# Change in volume per atom and distance to the site's neighbours of point defects in crystals that contain silicon

The table below lists change in volume per atom and distance to the site's neighbours for 7 point defects in crystals that contain silicon. These are calculated values, obtained with PBE+D3(BJ) using Quantum ESPRESSO 7.5.

| crystal | crystal structure | defect | change in volume (%) | mean distance to neighbours (Å) |
|---|---|---|---|---|
| Si7GeC8 | P3m1 | 14.3% Ga | 2.44 | 2.00 |
| SiS2 | Ibam | Sb-doped, cell of 36 atoms | 1.77 | 2.56 |
| Si3N4 | I-43d | 12.5% O | 1.67 | 1.81 |
| Si3Ge3Sn2 | P3m1 | 16.7% As | 1.58 | 2.47 |
| SiC | Cmmm | B-doped, cell of 28 atoms | -0.02 | 1.47 |
| SiGe5Sn2 | P3m1 | 25% In | -0.22 | 2.60 |
| SiPCl | Cc | Se-doped, cell of 30 atoms | -3.00 | 2.28 |

Looking at the distance to the site's neighbours, the range runs from 1.47 Å for B-doped SiC up to 2.60 Å for SiGe5Sn2 with 25% In. For these crystals, knowing the distance to the site's neighbours does not help much in guessing the change in volume per atom.